**Results for crystals that contain mercury: density of states near the Fermi level and elastic constant C44**

I've put the density of states near the Fermi level and elastic constant C44 of 18 crystals that contain mercury into the table below. The figures come from PBEsol calculations run in VASP 6.6.1. The mean atomic mass isn't a calculated result, of course: it follows directly from the formula.

```json
[
  {"crystal": "Mg2HgO3", "structure": "I4/mmm", "DOS within 0.2 eV of the Fermi level (states/eV per atom)": 0.1, "C44 (GPa)": 55, "mean atomic mass (u)": 50},
  {"crystal": "HgNO3", "structure": "R3m", "DOS within 0.2 eV of the Fermi level (states/eV per atom)": 0.2, "C44 (GPa)": 3, "mean atomic mass (u)": 53},
  {"crystal": "MgHg2AsP", "structure": "P3m1", "DOS within 0.2 eV of the Fermi level (states/eV per atom)": 0.3, "C44 (GPa)": 18, "mean atomic mass (u)": 106},
  {"crystal": "HgPt", "structure": "P4/mmm", "DOS within 0.2 eV of the Fermi level (states/eV per atom)": 0.3, "C44 (GPa)": 47, "mean atomic mass (u)": 198},
  {"crystal": "HgCdSe2", "structure": "P4/mmm", "DOS within 0.2 eV of the Fermi level (states/eV per atom)": 0.3, "C44 (GPa)": 22, "mean atomic mass (u)": 118},
  {"crystal": "Hg2Pb", "structure": "P6/mmm", "DOS within 0.2 eV of the Fermi level (states/eV per atom)": 0.3, "C44 (GPa)": 11, "mean atomic mass (u)": 203},
  {"crystal": "Ga2Hg", "structure": "antifluorite", "DOS within 0.2 eV of the Fermi level (states/eV per atom)": 0.4, "C44 (GPa)": 5, "mean atomic mass (u)": 113},
  {"crystal": "Li3Hg", "structure": "Cu3Au type", "DOS within 0.2 eV of the Fermi level (states/eV per atom)": 0.4, "C44 (GPa)": 22, "mean atomic mass (u)": 55},
  {"crystal": "Hg2Pd", "structure": "P4/mmm", "DOS within 0.2 eV of the Fermi level (states/eV per atom)": 0.4, "C44 (GPa)": 36, "mean atomic mass (u)": 169},
  {"crystal": "Li3Hg", "structure": "Fm-3m", "DOS within 0.2 eV of the Fermi level (states/eV per atom)": 0.4, "C44 (GPa)": 24, "mean atomic mass (u)": 55},
  {"crystal": "HgS", "structure": "rock salt", "DOS within 0.2 eV of the Fermi level (states/eV per atom)": 0.5, "C44 (GPa)": 24, "mean atomic mass (u)": 116},
  {"crystal": "MgZnHgTe3", "structure": "P3m1", "DOS within 0.2 eV of the Fermi level (states/eV per atom)": 0.5, "C44 (GPa)": 12, "mean atomic mass (u)": 112},
  {"crystal": "CdHgTeSe", "structure": "R3m", "DOS within 0.2 eV of the Fermi level (states/eV per atom)": 0.5, "C44 (GPa)": 12, "mean atomic mass (u)": 130},
  {"crystal": "ZnHgTeSe", "structure": "R3m", "DOS within 0.2 eV of the Fermi level (states/eV per atom)": 0.5, "C44 (GPa)": 16, "mean atomic mass (u)": 118},
  {"crystal": "YHg2", "structure": "P6/mmm", "DOS within 0.2 eV of the Fermi level (states/eV per atom)": 0.6, "C44 (GPa)": 29, "mean atomic mass (u)": 163},
  {"crystal": "SrHg2", "structure": "P6/mmm", "DOS within 0.2 eV of the Fermi level (states/eV per atom)": 0.6, "C44 (GPa)": 14, "mean atomic mass (u)": 163},
  {"crystal": "Ti3Hg", "structure": "Pm-3n", "DOS within 0.2 eV of the Fermi level (states/eV per atom)": 0.8, "C44 (GPa)": 67, "mean atomic mass (u)": 86},
  {"crystal": "NaNdMgHg", "structure": "F-43m", "DOS within 0.2 eV of the Fermi level (states/eV per atom)": 2.4, "C44 (GPa)": 23, "mean atomic mass (u)": 98}
]
```

I can't see any clear relation between density of states near the Fermi level and elastic constant C44 in this table. Of all the crystals here, Ti3Hg has the highest elastic constant C44 (67 GPa) and HgNO3 the lowest (3 GPa).